Band gaps of crystals that contain nitrogen

For 13 crystals that contain nitrogen I computed the band gaps with SCAN. The calculations were carried out in GPAW 26.7.0, and the table summarizes the results. All calculations start from structures that I relaxed previously with PBEsol. Unlike the other columns, the mean atomic mass is not a result of the calculations but is fixed by the formula.

| crystal | structure | band gap (eV) | mean atomic mass (u) |
|---|---|---|---|
| TaNbN2 | Imm2 | 0.569 | 75.47 |
| In3P2N | P3m1 | 0.000 | 70.07 |
| GaInAsN | Pmm2 | 0.000 | 68.37 |
| NbN | rock salt | 0.000 | 53.46 |
| ZrN | rock salt | 0.000 | 52.62 |
| TiMoN | I4_1md | 0.000 | 52.61 |
| Ge3N4 | P6_3/m | 2.548 | 39.13 |
| Al2Ga4P3N3 | P3m1 | 0.000 | 38.98 |
| Al2InN3 | P-3m1 | 3.130 | 35.13 |
| Al2GaN3 | P-3m1 | 3.455 | 27.62 |
| Li3InN2 | I4_1/amd | 0.362 | 27.28 |
| AlGaB2N4 | Cm | 4.469 | 21.79 |
| Si3N4 | P6_3/m | 4.972 | 20.04 |

As a rule, though not without exception, a crystal with a larger band gap has a lower mean atomic mass here. The trend breaks down for TaNbN2 relative to TiMoN. Its band gap is larger, at 0.569 eV against 0.000 eV, but its mean atomic mass is higher, at 75.47 u against 52.61 u. Of the crystals in the table, 4 contain aluminium. Their band gap averages 2.764 eV, against 0.939 eV for all others.